Calculated effective hole mass and Young's modulus of crystals that contain selenium

In this table, 11 crystals that contain selenium appear with their effective hole mass and Young's modulus. None of the numbers were measured. All were calculated with rVV10 in the unnamed code.

| crystal | hole mass (mₑ) | Young's modulus (GPa) |
|---|---|---|
| GaAsP2Se6 (R3) | 0.56 | 19 |
| InSbSe3 (R3m) | 0.37 | 34 |
| Al2Se5 (C2/m) | 0.82 | 34 |
| Ga2Se5 (C2/m) | 0.77 | 36 |
| Th2Se3S3 (Pm) | 1.25 | 41 |
| Ge2SeS (P2_1/c) | 0.48 | 41 |
| Ge2SeS (P1) | 0.51 | 41 |
| Ga4TeSe2S (Cm) | 0.23 | 43 |
| Al4TeSeS2 (P3m1) | 0.31 | 45 |
| Zn2Al2Se5 (P-3m1) | 0.60 | 52 |
| W2Te3Se (P-3m1) | 0.67 | 73 |

Of all entries, Th2Se3S3 has the largest effective hole mass (1.25 mₑ) and Ga4TeSe2S the smallest (0.23 mₑ). Knowing the effective hole mass of a crystal here says little about its Young's modulus. Averaged over the 3 crystals that contain tellurium, the effective hole mass is 0.40 mₑ, against 0.67 mₑ for the rest.